Mean nearest-neighbour distance, Debye temperature and lattice parameter c computed for crystals of the NiAs type

This file covers 12 crystals of the NiAs type. Their mean nearest-neighbour distance, Debye temperature and lattice parameter c are results of calculations with PET-OMAD-S in UPET 0.3.1, not measured values.

| crystal | mean nearest-neighbour distance (Å) | elastic Debye temperature (K) | c (Å) |
|---|---|---|---|
| VP | 2.37 | 674.81 | 6.2637 |
| TiO | 2.14 | 868.19 | 5.7527 |
| ScSe | 2.71 | 344.11 | 6.5855 |
| IrPb | 2.77 | 193.54 | 5.6072 |
| InP | 2.75 | 241.12 | 6.6198 |
| SiC | 2.03 | 1076.48 | 4.7298 |
| NiSb | 2.57 | 316.93 | 5.0807 |
| RhTe | 2.72 | 241.79 | 5.6022 |
| HgTe | 3.03 | 81.87 | 7.4219 |
| PtSn | 2.73 | 232.27 | 5.4386 |
| SnTe | 3.16 | 144.21 | 7.6575 |
| AuSn | 2.82 | 176.54 | 5.5509 |

Values of the mean nearest-neighbour distance lie between 2.03 Å, for SiC, and 3.16 Å, for SnTe. The Debye temperature and the mean nearest-neighbour distance broadly move in opposite directions: where the Debye temperature is higher, the mean nearest-neighbour distance is usually smaller. The tendency does not hold for ScSe and NiSb. Although the Debye temperature of ScSe is higher (344.11 K compared with 316.93 K), its mean nearest-neighbour distance, 2.71 Å, is larger than that of NiSb, 2.57 Å.